# Change in volume per atom and density of states near the Fermi level of point defects in crystals that contain copper

Below are change in volume per atom and density of states near the Fermi level of 6 point defects in crystals that contain copper. None of the values is measured. They were computed in the unnamed plane-wave code with r2SCAN.

```
crystal      crystal structure                      defect  change in volume (%)  DOS within 0.4 eV of the Fermi level (states/eV per atom)
Cu3Pt               Cu3Au type  Au-doped, cell of 32 atoms                  0.50                                                      0.378
CuAg2Pd3Sn2               Pmm2                    12.5% As                 -0.58                                                      0.371
Cu3SbS4                  I-42m  Bi-doped, cell of 32 atoms                  1.16                                                      0.361
CaCuP                 P6_3/mmc  Hg-doped, cell of 24 atoms                  3.15                                                      0.272
Cu5Au2Pd                P4/mmm                    12.5% Hg                  0.65                                                      0.264
AlCu                      C2/m                      20% Hg                  5.07                                                      0.229
```

- The trend is negative. A larger change in volume per atom usually comes with a lower density of states near the Fermi level.
- Au-doped Cu3Pt goes against this trend. Its change in volume per atom is larger than that of CuAg2Pd3Sn2 with 12.5% As, 0.50 % against -0.58 %. Yet its density of states near the Fermi level is higher, 0.378 states/eV per atom against 0.371 states/eV per atom.
- The largest change in volume per atom belongs to AlCu with 20% Hg, at 5.07 %. The smallest belongs to CuAg2Pd3Sn2 with 12.5% As, at -0.58 %.